## Defect formation energy and gap between filled and empty levels in point defects in crystals that contain tellurium, calculated values

We tabulate the defect formation energy and gap between filled and empty levels for 13 point defects in crystals that contain tellurium. Every entry was calculated. The method is r2SCAN, and the program is GPAW 26.7.0.

```
crystal    crystal structure                                                     defect  defect formation energy (eV)  gap between filled and empty levels (eV)
ZnCdTe2                 P3m1       Te vacancy (next to 1 Cd and 3 Zn), cell of 35 atoms                          3.28                                     1.161
Cd6TeSe5                  Cm                 Se vacancy (site 3 of 5), cell of 23 atoms                          3.01                                     1.186
Ge6TeSe5                  Cm                 Se vacancy (site 3 of 3), cell of 35 atoms                          2.41                                     0.141
KInTe2                I4/mcm                               Te vacancy, cell of 31 atoms                          2.22                                     1.083
Hg2TeS                P6_3mc                           S interstitial, cell of 33 atoms                          2.12                                     0.000
GaCuTe2                I-42d                          Ga interstitial, cell of 33 atoms                          2.11                                     0.000
Cu3TeS3Cl                R3m                               Te vacancy, cell of 31 atoms                          1.78                                     0.000
CrGeTe3                    –                        Te vacancy, sheet, cell of 29 atoms                          1.75                                     0.144
BiSbTe3                    –                        Sb vacancy, sheet, cell of 19 atoms                          1.59                                     0.000
Ga4TeSeS2                  –                 Te-on-Se antisite, sheet, cell of 32 atoms                          0.78                                     1.803
Cd5Te4S                  R3m                           S interstitial, cell of 31 atoms                          0.47                                     1.138
BiSbTe2Se                  –  Te-on-Se antisite (next to 3 Sb), sheet, cell of 20 atoms                          0.13                                     0.927
Sn3TeSe2                Immm                        Se-on-Te antisite, cell of 30 atoms                         −0.36                                     0.119
```

The highest defect formation energy belongs to the Te vacancy in ZnCdTe2, with 3.28 eV. The lowest belongs to the Se-on-Te antisite in Sn3TeSe2, with −0.36 eV. In this table, the defect formation energy and the gap between filled and empty levels show no clear relation. Defects are taken as neutral. The reference for exchanged atoms is the pure elements.